Below, density, volume per atom and formation energy for 13 crystals that contain aluminium. All of it was calculated in VASP at the PBE level. PBE tends to give slightly larger volumes than measured, so the densities here are likely slightly too low.

| crystal | structure | density (g/cm³) | volume per atom (Å³) | formation energy (eV/atom) |
|---|---|---|---|---|
| Hf8AlGa3 | P422 | 11.5 | 19.95 | −0.37 |
| Ta5Al2C3 | R-3m | 11.9 | 13.83 | −0.60 |
| AlInO3 | Imma | 6.1 | 10.31 | −2.20 |
| AlIn3As2N2 | P3m1 | 5.5 | 20.61 | 0.09 |
| LuTiAl2O6 | P4/mmm | 6.4 | 9.75 | −2.70 |
| ScAl2BSb4 | P3m1 | 4.4 | 28.46 | 0.08 |
| TaAlFe2 | Heusler | 10.3 | 12.88 | −0.46 |
| AlGa3As2P2 | P3m1 | 4.2 | 22.23 | −0.40 |
| AlCoNiPt | P4mm | 11.2 | 12.62 | −0.33 |
| ZrAl2Ge | Pmm2 | 5.0 | 18.18 | −0.27 |
| Ba2AlSbO6 | P4/mmm | 6.5 | 13.36 | −2.37 |
| AlB5Sb3N3 | Pm | 4.4 | 15.29 | 0.25 |
| Al3Co | P-3m1 | 4.0 | 14.36 | −0.15 |

On the whole, the crystals with a higher formation energy are also the ones with a larger volume per atom. Compare AlB5Sb3N3 and AlGa3As2P2. The formation energy of AlB5Sb3N3 is higher (0.25 eV/atom against −0.40 eV/atom), but its volume per atom is smaller (15.29 Å³ against 22.23 Å³). The mean formation energy is −2.42 eV/atom for the 3 crystals that contain oxygen and −0.22 eV/atom for all the others. Looking at formation energy, the range runs from −2.70 eV/atom for LuTiAl2O6 up to 0.25 eV/atom for AlB5Sb3N3.